# Work function and density of states near the Fermi level across films with (001) faces that contain nickel

The following table gathers the work function and density of states near the Fermi level of 7 films with (001) faces that contain nickel. All values come from calculations with vdW-DF-cx, carried out in SIESTA. Before these calculations were made, the crystal structures had been relaxed with a different method, PBEsol.

| crystal | crystal structure | film | work function (eV) | DOS within 0.2 eV of the Fermi level (states/eV per atom) |
|---|---|---|---|---|
| Ni3Sn2Sb2(001) | C2/m | 5.1 Å | 4.2 | 0.57 |
| Al4Ni3(001) | C2/m | 9.0 Å | 4.3 | 0.55 |
| NiCu(001) | C2/m | 8.5 Å | 4.6 | 1.24 |
| Ni2AuSn(001) | Cmcm | 8.6 Å | 4.7 | 0.70 |
| Ni5Pd(001) | P2/m | 12.2 Å | 5.1 | 1.77 |
| NiPd3(001) | C2/c | 4.4 Å | 5.3 | 1.69 |
| Ni2Pt(001) | P2/m | 12.5 Å | 5.4 | 1.68 |

Of the crystals in the table, Ni2Pt(001) has the largest work function, 5.4 eV, and Ni3Sn2Sb2(001) the smallest, 4.2 eV. The table suggests that the density of states near the Fermi level generally follows the work function: crystals whose work function is larger mostly have a density of states near the Fermi level that is higher too. Ni2Pt(001) is one case that doesn't fit. Its work function of 5.4 eV is larger than the 5.1 eV of Ni5Pd(001). Its density of states near the Fermi level of 1.68 states/eV per atom is lower than the 1.77 states/eV per atom of Ni5Pd(001).